# Change in volume per atom and distance to the site's neighbours across rhodium-doped crystals

What follows are the calculated change in volume per atom and distance to the site's neighbours of 7 rhodium-doped crystals. The method was rVV10, and the program was the unnamed code.

| crystal | crystal structure | defect | change in volume (%) | mean distance to neighbours (Å) |
|---|---|---|---|---|
| SnS2 | P6_3mc | Rh-doped, cell of 24 atoms | -4.2 | 2.43 |
| InSe | R3m | Rh-doped, cell of 28 atoms | -3.8 | 2.65 |
| SnSe2 | CdI2 type | Rh-doped, cell of 27 atoms | -3.3 | 2.56 |
| HfS2 | CdI2 type | Rh-doped, cell of 27 atoms | -3.1 | 2.48 |
| GeSe | Pnma | Rh-doped, cell of 32 atoms | -2.5 | 2.57 |
| GeSb2Te4 | R3m | Rh-doped, cell of 49 atoms | -1.7 | 2.76 |
| VPt3S8 | P-3m1 | Rh-doped, cell of 36 atoms | -1.6 | 2.40 |

Of all the crystals here, Rh-doped GeSb2Te4 has the largest distance to the site's neighbours, at 2.76 Å. Rh-doped VPt3S8 has the smallest, at 2.40 Å. There is no clear link between the distance to the site's neighbours and the change in volume per atom in these crystals.